Crystals with the fluorite structure that contain tin: mean nearest-neighbour distance and elastic constant C12

Calculations with PET-OMAD-S in UPET 0.3.1 gave the mean nearest-neighbour distance and elastic constant C12 of 6 crystals with the fluorite structure that contain tin. The table shows the results. The column for mean atomic mass does not come from the calculations. It is taken from the formula.

| crystal | mean nearest-neighbour distance (Å) | mean atomic mass (u) | C12 (GPa) |
|---|---|---|---|
| AuSn2 | 2.89 | 144.8 | 56 |
| PtSn2 | 2.79 | 144.2 | 78 |
| IrSn2 | 2.74 | 143.2 | 93 |
| PdSn2 | 2.79 | 114.6 | 73 |
| RhSn2 | 2.73 | 113.4 | 76 |
| GeSn2 | 2.97 | 103.3 | 50 |

The elastic constant C12 and the mean nearest-neighbour distance tend to move in opposite directions. A higher elastic constant C12 usually goes with a smaller mean nearest-neighbour distance. PtSn2 and RhSn2 break the pattern. The elastic constant C12 is 78 GPa for PtSn2 and 76 GPa for RhSn2. The mean nearest-neighbour distance is 2.79 Å for PtSn2 and 2.73 Å for RhSn2, so that of PtSn2 is larger. IrSn2 has the highest elastic constant C12 in the table, 93 GPa. GeSn2 has the lowest, 50 GPa.